We calculated the work function and density of states near the Fermi level of 6 films with (110) faces. The method was r2SCAN+SOC, and the program was VASP 6.6.1. The results fill the table below. A separate method, PBEsol, was used earlier to relax the crystal structures.

| crystal | crystal structure | film | work function (eV) | DOS within 0.2 eV of the Fermi level (states/eV per atom) |
|---|---|---|---|---|
| ReWMo(110) | – | 9 Å, Re at the surface | 4.95 | 0.84 |
| WMo2(110) | – | 9 Å, Mo at the surface | 4.75 | 0.78 |
| CoNi(110) | P4/mmm | 5.1 Å | 4.67 | 0.91 |
| RhPb(110) | CsCl type | 4.7 Å | 4.47 | 0.82 |
| LiBi(110) | P4/mmm | 7.1 Å | 4.06 | 0.48 |
| LaPtGe(110) | I4_1md | 6.0 Å | 3.54 | 0.63 |

ReWMo(110) has the largest work function in the table, at 4.95 eV. LaPtGe(110) has the smallest, at 3.54 eV. Sort the crystals by density of states near the Fermi level, and the work function mostly climbs along with it. CoNi(110) and ReWMo(110) go against the trend. The density of states near the Fermi level is 0.91 states/eV per atom for CoNi(110) and 0.84 states/eV per atom for ReWMo(110). But the work function is 4.67 eV for CoNi(110) and 4.95 eV for ReWMo(110), so it is smaller for CoNi(110).